For 14 crystals of space group I4/mmm that contain oxygen I calculated the elastic constant C44, elastic constant C12, elastic constant C33 and minimum optical phonon frequency with SevenNet-l3i5, using SevenNet. The results are in the table below.

| crystal | C44 (GPa) | C12 (GPa) | C33 (GPa) | min. optical phonon at Γ (cm⁻¹) |
|---|---|---|---|---|
| Mg3In2O5F2 | 9.41 | 130 | 165.74 | -246.71 |
| Y2AuO4 | 4.39 | 159 | 181.47 | -202.57 |
| Ca5Te4O | 14.11 | 29 | 64.55 | -191.87 |
| Ca5Se4O | 24.35 | 36 | 97.07 | -165.71 |
| Ce2AuO4 | 4.09 | 191 | 173.12 | -149.89 |
| LaMg2PO2 | 18.17 | 763 | 125.59 | -131.89 |
| Na2PbO2 | 11.07 | 7 | 103.82 | -101.29 |
| Sc2Pb3O5F2 | 12.92 | 62 | 86.89 | -96.48 |
| Ba2Sr2P2O | 13.13 | 25 | 87.30 | 31.52 |
| La2CoO4 | 29.92 | 78 | 200.97 | 39.50 |
| La2AsO2 | 19.37 | 59 | 93.32 | 84.05 |
| Mg5Zn2O7 | 101.27 | 71 | 248.03 | 87.74 |
| Hf2TiN2O | 49.73 | 210 | 525.02 | 97.86 |
| Sr2SiO4 | 67.97 | 90 | 238.30 | 136.15 |

Of all entries, Mg5Zn2O7 has the highest elastic constant C44, at 101.27 GPa, and Ce2AuO4 has the lowest, at 4.09 GPa. As a rule, the higher the elastic constant C44, the higher the minimum optical phonon frequency, although the trend is not strict. Ca5Se4O does not fit the trend. Compared with Sc2Pb3O5F2, its elastic constant C44 is higher (24.35 GPa against 12.92 GPa), while its minimum optical phonon frequency is lower (-165.71 cm⁻¹ against -96.48 cm⁻¹).

The table gives imaginary phonon frequencies with a minus sign. I take any such value to mean that the structure is not stable in this form.